The table lists the minimum direct gap and lattice parameter a of 19 crystals of the CdI2 type, calculated with r2SCAN+D3(BJ) in VASP.

```
crystal,minimum direct gap (eV),a (Å)
SiO2,7.48,2.67
PtS2,1.03,3.55
BaI2,4.52,5.12
BeCl2,6.94,3.24
HfO2,5.54,3.21
NiO2,1.40,2.78
PtO2,2.24,3.13
SiS2,2.35,3.27
SnO2,2.59,3.20
HfSe2,1.79,3.74
GeS2,1.53,3.40
MgBr2,5.22,3.82
GeO2,4.03,2.87
ZrSe2,1.34,3.79
ZrS2,1.81,3.67
PbI2,2.65,4.58
SnS2,2.25,3.65
SiSe2,1.48,3.48
PdO2,1.65,3.06
```

- The lattice parameter a spans from 2.67 Å for SiO2 to 5.12 Å for BaI2.
- The lattice parameter a and the minimum direct gap show no clear relation in this table.
- Along the series SiO2 2.67 Å, SiS2 3.27 Å, SiSe2 3.48 Å, where one element moves down its group, the lattice parameter a rises at each step.
- The mean lattice parameter a is 2.99 Å among the 7 crystals that contain oxygen and 3.78 Å among the others.